### Density of states near the Fermi level and lattice parameter c for crystals of space group I4/mmm

The density of states near the Fermi level and lattice parameter c below were calculated for 7 crystals of space group I4/mmm with PBE+SOC, using VASP. Mean atomic masses are fixed by the formulas and need no calculation.

| crystal | mean atomic mass (u) | DOS within 0.2 eV of the Fermi level (states/eV per atom) | c (Å) |
|---|---|---|---|
| TaW2 | 182.88 | 0.435 | 9.701 |
| TiIr3 | 156.13 | 0.760 | 7.787 |
| W2Mo | 154.54 | 0.494 | 9.514 |
| NbW2 | 153.53 | 0.412 | 9.703 |
| TiRu3 | 87.77 | 1.268 | 7.818 |
| TiGa3 | 64.26 | 0.377 | 8.817 |
| TiAl3 | 32.20 | 0.448 | 8.616 |

Of all entries, TiRu3 has the highest density of states near the Fermi level (1.268 states/eV per atom) and TiGa3 the lowest (0.377 states/eV per atom). The density of states near the Fermi level is mostly lower where the lattice parameter c is larger. TaW2 and TiGa3 break the pattern. The lattice parameter c of TaW2 is larger (9.701 Å against 8.817 Å), but its density of states near the Fermi level is higher (0.435 states/eV per atom against 0.377 states/eV per atom). Lattice parameter c barely separates TiIr3 from TiRu3 (7.787 Å, 7.818 Å). Density of states near the Fermi level does: 0.760 states/eV per atom against 1.268 states/eV per atom.